**Values of minimum direct gaps calculated for crystals of space group R-3m**

For 10 crystals of space group R-3m, the minimum direct gaps were calculated with PW91. The calculations were performed with FLEUR, and the results are collected in the table. Prior to these calculations, all structures had been relaxed with PBE. Unlike the other columns, the mean atomic mass is not obtained from the calculations but from the formula of each crystal.

```
crystal  minimum direct gap (eV)  mean atomic mass (u)
LiAlF4                       6.9                    18
LiScF4                       5.9                    21
LiTlF4                       2.9                    48
KYS2                         3.0                    48
Sr2NF                        1.6                    52
CsKF2                        5.7                    53
CsNaCl2                      4.6                    57
Sr2BrN                       2.0                    67
Ge2TeSe                      0.3                    88
CuAg3I4                      0.3                   112
```

The 3 crystals that contain lithium have a mean minimum direct gap of 5.2 eV, whereas the mean for the remaining crystals is 2.5 eV. The minimum direct gaps and mean atomic masses in the table are broadly anticorrelated: crystals with a larger minimum direct gap mostly show a lower mean atomic mass. One deviation from the trend is found when CsKF2 is compared with LiTlF4: with a larger minimum direct gap (5.7 eV against 2.9 eV), CsKF2 nevertheless has a mean atomic mass that is higher (53 u against 48 u).